### Calculated energy above the bulk and layer spacing for sheets that contain oxygen

Here we collect 10 sheets that contain oxygen and list their energy above the bulk and layer spacing. All values were calculated with SevenNet-0+D3(BJ), using SevenNet.

| crystal | form | energy above the bulk (J/m²) | layer spacing (Å) |
|---|---|---|---|
| CaCdH4O4 | 2 layers | 0.423 | 4.67 |
| V2O5 | 2 layers | 0.412 | 4.45 |
| CaH2O2 | 3 layers | 0.491 | 4.73 |
| MgH2O2 | 2 layers | 0.512 | 4.71 |
| Mg4H2O5 | 2 layers | 0.578 | 11.99 |
| AlHO2 | 3 layers | 1.189 | 5.95 |
| PtO2 | 4 layers | 0.476 | 4.23 |
| Sb2Te2O | 2 layers | 0.456 | 5.84 |
| AlGaO3 | 3 layers | 1.221 | 6.78 |
| Ge2CO2 | 2 layers | 0.495 | 6.08 |

A higher energy above the bulk usually goes with a larger layer spacing in this table. This is a tendency, and it has exceptions. MgH2O2 and Sb2Te2O run against this: MgH2O2 has the higher energy above the bulk (0.512 J/m² against 0.456 J/m²), yet its layer spacing is smaller (4.71 Å against 5.84 Å).